**Table of work function and density of states near the Fermi level for films that contain silver**

This entry gives work function and density of states near the Fermi level for 7 films that contain silver. The values come from r2SCAN+rVV10 calculations in VASP. The crystal structures come from an earlier relaxation with PBE.

```json
[
  {"crystal": "ScAg(110)", "crystal structure": "CsCl type", "film": "4.9 Å", "work function (eV)": 3.7, "DOS within 0.2 eV of the Fermi level (states/eV per atom)": 1.055},
  {"crystal": "CaAg(100)", "crystal structure": "Cmcm", "film": "6.2 Å", "work function (eV)": 3.3, "DOS within 0.2 eV of the Fermi level (states/eV per atom)": 0.620},
  {"crystal": "LiMg2Ag(110)", "crystal structure": "Heusler", "film": "4.7 Å", "work function (eV)": 3.6, "DOS within 0.2 eV of the Fermi level (states/eV per atom)": 0.548},
  {"crystal": "Mg4CdAg5(110)", "crystal structure": "P4/mmm", "film": "4.8 Å", "work function (eV)": 3.9, "DOS within 0.2 eV of the Fermi level (states/eV per atom)": 0.450},
  {"crystal": "AgAuBi(111)", "crystal structure": "–", "film": "8 Å, Ag at the surface", "work function (eV)": 4.6, "DOS within 0.2 eV of the Fermi level (states/eV per atom)": 0.437},
  {"crystal": "Li2AgSn(110)", "crystal structure": "F-43m", "film": "4.7 Å", "work function (eV)": 3.9, "DOS within 0.2 eV of the Fermi level (states/eV per atom)": 0.389},
  {"crystal": "Ag3Sn(100)", "crystal structure": "Pmmn", "film": "9.8 Å", "work function (eV)": 4.6, "DOS within 0.2 eV of the Fermi level (states/eV per atom)": 0.252}
]
```

- Density of states near the Fermi level ranges from 0.252 states/eV per atom for Ag3Sn(100) to 1.055 states/eV per atom for ScAg(110).
- There is a tendency here. Crystals with a higher density of states near the Fermi level usually have a smaller work function.
- Compare ScAg(110) with CaAg(100). ScAg(110) has the higher density of states near the Fermi level (1.055 states/eV per atom against 0.620 states/eV per atom), but its work function is larger (3.7 eV against 3.3 eV).